This table contains the density of states near the Fermi level and volume per atom of 18 crystals that contain tantalum. All values were obtained from calculations with WC in SIESTA.

| crystal | DOS within 0.2 eV of the Fermi level (states/eV per atom) | volume per atom (Å³) |
|---|---|---|
| HfTa2 (cubic Laves) | 2.053 | 19.5 |
| TaRu (CsCl type) | 1.513 | 15.6 |
| TaV2 (cubic Laves) | 1.314 | 14.7 |
| Ta3Ru5W2 (P4/mmm) | 1.023 | 15.3 |
| TaNbCo6 (P4/mmm) | 1.017 | 11.6 |
| TaRu (P4/mmm) | 0.996 | 15.6 |
| TaAl (R-3m) | 0.618 | 17.0 |
| TaSi (rock salt) | 0.577 | 16.7 |
| TaMo4 (Fmmm) | 0.519 | 15.9 |
| TaSbSe5 (I4mm) | 0.466 | 45.3 |
| K2TaNbSe6 (P4/mmm) | 0.443 | 26.1 |
| HfTaNbN3 (P3m1) | 0.407 | 10.9 |
| Li2Ta2P3Cl3 (Amm2) | 0.384 | 17.9 |
| TaAl (P4/mmm) | 0.383 | 16.5 |
| TaAs (NiAs type) | 0.300 | 17.2 |
| Hf2TaC3 (I4/mmm) | 0.220 | 11.8 |
| Sr2TiTaO6 (P4/mmm) | 0.198 | 12.5 |
| TaB (rock salt) | 0.183 | 11.9 |

There is no evident relation in this table between the density of states near the Fermi level of a crystal and its volume per atom. The largest volume per atom in the table belongs to TaSbSe5, at 45.3 Å³, while the smallest is that of HfTaNbN3, at 10.9 Å³.